**Table: lattice parameter b and transverse speed of sound, crystals of space group P2_1/m that contain nitrogen**

Calculated lattice parameter b and transverse speed of sound for 7 crystals of space group P2_1/m that contain nitrogen (SevenNet-l3i5, SevenNet).

| crystal | b (Å) | transverse speed of sound (km/s) |
|---|---|---|
| Hf2GeN4 | 3.39 | 2.3 |
| YSc2N3 | 3.29 | 5.0 |
| HfTi2N3 | 3.08 | 3.9 |
| TaNb3N4 | 4.36 | 3.2 |
| SiGeSnN4 | 3.15 | 3.4 |
| GeSn2N4 | 3.36 | 2.7 |
| BaCNClO | 4.52 | 2.0 |

On the whole, crystals with a larger lattice parameter b have a lower transverse speed of sound, though not without exception. Compare YSc2N3 with HfTi2N3: YSc2N3 has the larger lattice parameter b (3.29 Å against 3.08 Å) but the higher transverse speed of sound (5.0 km/s against 3.9 km/s). The 3 crystals that contain germanium have a mean lattice parameter b of 3.30 Å, the others one of 3.81 Å. Range of lattice parameter b: from 3.08 Å for HfTi2N3 up to 4.52 Å for BaCNClO.